# Computed values of change in volume per atom and substitution energy: point defects in crystals that contain tin

For each of 7 point defects in crystals that contain tin, the table gives change in volume per atom and substitution energy. The values come from calculations with PET-MAD-S 1.6, carried out in UPET.

| crystal | crystal structure | defect | change in volume (%) | substitution energy (eV) |
|---|---|---|---|---|
| SiGeSn | P3m1 | Bi-doped, cell of 24 atoms | 3.1 | 0.9 |
| SnSe | rock salt | Sb-doped, cell of 32 atoms | 6.8 | 0.6 |
| Sn | diamond | Pb-doped, cell of 32 atoms | 0.5 | 0.3 |
| Si5Sn2 | R3m | Sb-doped, cell of 42 atoms | 0.0 | 0.2 |
| Si3Sn | R3 | Al-doped, cell of 24 atoms | −1.1 | 0.2 |
| SnPb2TeSe2 | C2/m | Al-doped, cell of 30 atoms | −1.7 | −0.1 |
| Li3Ag3Sn2 | Pmm2 | Sb-doped, cell of 32 atoms | 0.4 | −0.4 |

The largest change in volume per atom in the table belongs to Sb-doped SnSe (6.8 %), the smallest change in volume per atom to Al-doped SnPb2TeSe2 (−1.7 %). The table shows a tendency for the change in volume per atom to be larger in crystals whose substitution energy is higher. An exception is Al-doped Si3Sn: its substitution energy is higher than that of Sb-doped Li3Ag3Sn2 (0.2 eV against −0.4 eV), but its change in volume per atom is smaller (−1.1 % against 0.4 %).

All defects are in the neutral charge state, and their energies are given for exchange of atoms with the pure elements.